Calculated density of states near the Fermi level and maximum shift of a host atom for 8 tellurium vacancies. Method PBE+D3(BJ), program VASP.

```
crystal,crystal structure,defect,DOS within 0.4 eV of the Fermi level (states/eV per atom),max. shift of a host atom (Å)
ReMoTeS3,P3m1,"Te vacancy, cell of 23 atoms",0.3,0.078
TaWTeSe3,P3m1,"Te vacancy, cell of 23 atoms",0.4,0.219
PtTe2,CdI2 type,"Te vacancy, cell of 26 atoms",0.4,0.226
In3Te4,R-3m,"Te vacancy (6-fold site), cell of 27 atoms",0.3,0.238
W3MoTe8,Pm,"Te vacancy (site 4 of 8), cell of 23 atoms",0.4,0.256
InBi2SbTe6,R3m,"Te vacancy (site 1 of 6), cell of 29 atoms",0.3,0.298
Hg2Sb2Te5,P-3m1,"Te vacancy (next to 3 Sb), cell of 35 atoms",0.4,0.305
Hf4Te3Se3S2,P3m1,"Te vacancy (site 2 of 3), cell of 35 atoms",0.3,0.305
```

The table gives no clear link between maximum shift of a host atom and density of states near the Fermi level.